# Calculated elastic constant C13, basal-plane thermal expansion coefficient at 300 K, density and elastic constant C12 for crystals of space group P-3m1 that contain antimony

Here we look at 7 crystals of space group P-3m1 that contain antimony. For each one, the table gives the elastic constant C13, basal-plane thermal expansion coefficient at 300 K, density and elastic constant C12 as calculated with PET-OMAD-S using UPET.

```
crystal	C13 (GPa)	basal-plane thermal expansion coefficient at 300 K (×10⁻⁶/K)	density (g/cm³)	C12 (GPa)
NiCuSb2	68.75	15.08	8.48	71
SrMg2Sb2	21.62	9.17	4.27	25
CuPtSb2	72.94	18.31	10.47	77
CaCd2Sb2	24.12	19.32	6.07	35
CuPdSb2	73.85	17.76	8.79	82
CaMg2Sb2	21.19	10.72	3.98	27
Mg3Sb2	24.44	15.73	4.09	41
```

Looking down the column, CuPtSb2 has the highest density in the table (10.47 g/cm³), while CaMg2Sb2 has the lowest (3.98 g/cm³). As a general pattern, the elastic constant C13 tends to be higher where the density is higher. Some crystals may not follow it. Not every pair follows it. Compare SrMg2Sb2 and Mg3Sb2: the density of SrMg2Sb2 is 4.27 g/cm³, that of Mg3Sb2 is 4.09 g/cm³, but for the elastic constant C13 we find 21.62 GPa for SrMg2Sb2 and 24.44 GPa for Mg3Sb2, so the elastic constant C13 of SrMg2Sb2 is lower. Of the crystals listed, 3 contain copper. Their mean density is 9.25 g/cm³, while the others have a mean of 4.60 g/cm³.